This table collects 10 point defects in crystals that contain aluminium together with their change in volume per atom and distance to the site's neighbours. The values come from calculations with PET-OMAD-S, run in UPET.

\begin{tabular}{lrrrr}
\hline
crystal & crystal structure & defect & change in volume (\%) & mean distance to neighbours (Å) \\
\hline
NbAl2Ni & I-4m2 & Ga-doped, cell of 36 atoms & -0.1 & 2.7438 \\
Al4CuIr & I422 & Ag-doped, cell of 24 atoms & 2.0 & 2.6593 \\
TiAlCu2 & Heusler & Nb-doped, cell of 32 atoms & 0.5 & 2.6396 \\
TiAlRu2 & Heusler & 25\% Nb & 2.1 & 2.6262 \\
AlCu & C2/m & 20\% Zn & 3.0 & 2.6235 \\
BaAl4 & I4/mmm & 2.08\% Si & -0.2 & 2.6189 \\
AlIn3As4 & R3m & 6.25\% Si & 0.0 & 2.5054 \\
AlNi & CsCl type & Li-doped, cell of 32 atoms & -0.4 & 2.5053 \\
AlInP2 & P-4m2 & 6.25\% Ge & 0.9 & 2.4941 \\
AlAs & Cmc2\_1 & Ga-doped, −1\% biaxial strain in the (10-10) plane, cell of 32 atoms & 0.0 & 2.4463 \\
\hline
\end{tabular}

Of all the crystals in the table, Ga-doped NbAl2Ni has the largest distance to the site's neighbours, 2.7438 Å, and Ga-doped AlAs has the smallest, 2.4463 Å. For this set of crystals, there is no clear link between the change in volume per atom and the distance to the site's neighbours.